Listed below are the effective electron mass and minimum direct gap of 10 crystals that contain gallium. All values were obtained from calculations with PBE in FLEUR. All calculations were performed on structures previously relaxed with PBEsol.

| crystal | structure | electron mass (mₑ) | minimum direct gap (eV) |
|---|---|---|---|
| YScGaN3 | Cmmm | 0.2 | 0.59 |
| Y2ScGaN4 | P2/m | 0.2 | 0.51 |
| Sc2GaN3 | I4/mmm | 0.3 | 0.47 |
| GaB2P3 | I-4m2 | 0.3 | 0.48 |
| GaBSbP | P3m1 | 0.4 | 0.89 |
| AlGa2InO6 | R3 | 0.3 | 2.92 |
| GaBiO3 | cubic perovskite | 0.2 | 1.97 |
| YSc2GaN4 | I4/mmm | 0.3 | 0.51 |
| GaInP2 | P-4m2 | 0.1 | 1.00 |
| GaInN2 | P-4m2 | 0.1 | 0.35 |

The minimum direct gap ranges from 0.35 eV for GaInN2 to 2.92 eV for AlGa2InO6. The values of the effective electron mass and of the minimum direct gap show no evident relation to each other in this table.